**Calculated Debye temperature and elastic constant C13 for crystals that contain magnesium**

For 10 crystals that contain magnesium, the table gives the Debye temperature and elastic constant C13. These values come from calculations with PBE, carried out in VASP. The mean atomic mass in the table is taken from the formula rather than from the calculations.

| crystal | elastic Debye temperature (K) | mean atomic mass (u) | C13 (GPa) |
|---|---|---|---|
| MgHgTeSe (R3m) | 164.9 | 108 | 23.50 |
| MgCdSe2 (R3m) | 207.9 | 74 | 30.00 |
| MgPb2Se2S (P-3m1) | 227.4 | 105 | 38.84 |
| Mg3Sb2 (P-3m1) | 228.7 | 63 | 21.19 |
| Mg6TeSe5 (P3m1) | 235.4 | 56 | 29.92 |
| Mg3Se2S (I-4m2) | 280.0 | 44 | 42.08 |
| Mg4CdS5 (R3m) | 317.4 | 37 | 36.14 |
| MgGa2P2 (P6_3/mmc) | 406.4 | 45 | 32.93 |
| MgSnN2 (R3m) | 453.7 | 43 | 53.65 |
| MgTiGeSnO6 (R3) | 486.6 | 36 | 44.38 |

As a rule, though not a strict one, the crystals with a higher mean atomic mass are those with a lower Debye temperature. One exception is MgPb2Se2S compared with MgCdSe2. Although the mean atomic mass of MgPb2Se2S is higher, at 105 u against 74 u, its Debye temperature of 227.4 K is higher than the 207.9 K of MgCdSe2. No crystal in the table exceeds MgTiGeSnO6 in Debye temperature, which reaches 486.6 K there, and none falls below MgHgTeSe, at 164.9 K.